### Point defects in crystals that contain rhenium: density of states near the Fermi level, distance to the site's neighbours and change in volume per atom

We ran PBEsol calculations in VASP on 14 point defects in crystals that contain rhenium, and the table shows the resulting density of states near the Fermi level, distance to the site's neighbours and change in volume per atom.

```
crystal    crystal structure                                                               defect  DOS within 0.4 eV of the Fermi level (states/eV per atom)  mean distance to neighbours (Å)  change in volume (%)
AlRe2                 I4/mmm                                           Mn-doped, cell of 27 atoms                                                      0.451                           2.7808                 -0.90
ReSi                   P2_13                                           Mn-doped, cell of 32 atoms                                                      0.612                           2.6812                 -0.82
ReW3O12               P4/mmm                                            H-doped, cell of 32 atoms                                                      0.152                           1.9221                 -0.38
Re7B3                 P6_3mc                                                              3.57% W                                                      0.505                           2.2779                  0.22
Re3N                    Amm2  Sn-doped, +3% biaxial strain in the (11-20) plane, cell of 32 atoms                                                      0.509                           2.8624                  0.42
ReWO6                 P4/mbm                                           Ta-doped, cell of 32 atoms                                                      0.138                           1.9584                  0.59
Re2WO9                P4/mmm                                                              5.56% N                                                      0.171                           1.8632                  0.62
ReTe2                   Pa-3                                                             6.25% Bi                                                      1.009                           2.8261                  0.69
ReSnTe2S2               Imm2                                                               25% As                                                      0.377                           2.5947                  0.79
Re2N                P6_3/mmc                                            O-doped, cell of 24 atoms                                                      0.380                           2.2492                  0.88
ReW2O9                  Cmmm                                           Nb-doped, cell of 24 atoms                                                      0.082                           1.9684                  1.19
ReMo3                 P4/mmm                                                             16.7% Ta                                                      0.713                           2.7144                  1.54
Fe3Re               P6_3/mmc                                                             16.7% Cd                                                      1.200                           2.5784                  2.00
ReB2                P6_3/mmc                                            S-doped, cell of 24 atoms                                                      0.164                           2.0160                  3.03
```

There is a general tendency for the density of states near the Fermi level to be higher in crystals whose distance to the site's neighbours is larger, with some exceptions. One exception to this is Mn-doped AlRe2, which has a larger distance to the site's neighbours than Fe3Re with 16.7% Cd (2.7808 Å against 2.5784 Å), yet its density of states near the Fermi level of 0.451 states/eV per atom is lower than the 1.200 states/eV per atom of Fe3Re with 16.7% Cd. Looking at the distance to the site's neighbours, the values span from 1.8632 Å for Re2WO9 with 5.56% N to 2.8624 Å for Sn-doped Re3N.